# Ionisation energy, minimum direct gap, surface energy and electron affinity of films with (11-20) faces that contain phosphorus

Here are 16 films with (11-20) faces that contain phosphorus, and for each one we've got the ionisation energy, minimum direct gap, surface energy and electron affinity, computed with PBE using Quantum ESPRESSO 7.5.

```
crystal,crystal structure,film,ionisation energy (eV),minimum direct gap (eV),surface energy (J/m²),electron affinity (eV)
Ga2In2AsP3(11-20),R3m,4.1 Å,5.5,1.936,0.4,3.6
Al2Ga3As4P(11-20),R3m,4.0 Å,5.5,1.887,0.5,3.7
Al2In3P5(11-20),R3m,6.1 Å,5.4,0.775,0.7,4.7
Ga4InAs2P3(11-20),R3m,4.0 Å,5.4,1.895,0.4,3.7
Ga2AsP(11-20),P3m1,5.9 Å,5.4,1.398,0.6,4.5
Al4Sb2AsP(11-20),R3m,4.2 Å,5.4,1.822,0.4,3.7
Al2In3As4P(11-20),R3m,4.2 Å,5.4,1.863,0.4,3.6
Al3GaAs3P(11-20),R3m,6.0 Å,5.4,0.417,0.8,5.0
BP(11-20),wurtzite,14.4 Å,5.2,1.335,1.6,4.4
In5AsP4(11-20),R3m,8.5 Å,5.2,1.109,0.5,4.1
Ga5SbAs2P2(11-20),R3m,8.1 Å,5.0,1.230,0.5,4.0
ZnSnAsP(11-20),R3m,8.3 Å,4.9,0.418,0.5,4.5
CdSnSbP(11-20),R3m,8.7 Å,4.9,0.629,0.4,4.3
In3Sb2P(11-20),P3m1,6.8 Å,4.8,0.703,0.4,4.3
YInP2(11-20),R-3m,4.0 Å,4.8,1.121,0.6,3.7
SrIn2SbP(11-20),P6_3mc,8.8 Å,3.7,0.374,0.5,3.4
```

There's a general trend here: the higher the ionisation energy, the larger the minimum direct gap, more or less. It doesn't hold for Al3GaAs3P(11-20) compared with YInP2(11-20). Its ionisation energy is higher (5.4 eV against 4.8 eV), yet its minimum direct gap, at 0.417 eV, is smaller than that of YInP2(11-20), at 1.121 eV. The 10 crystals that contain arsenic have a mean minimum direct gap of 1.397 eV, the rest 0.823 eV.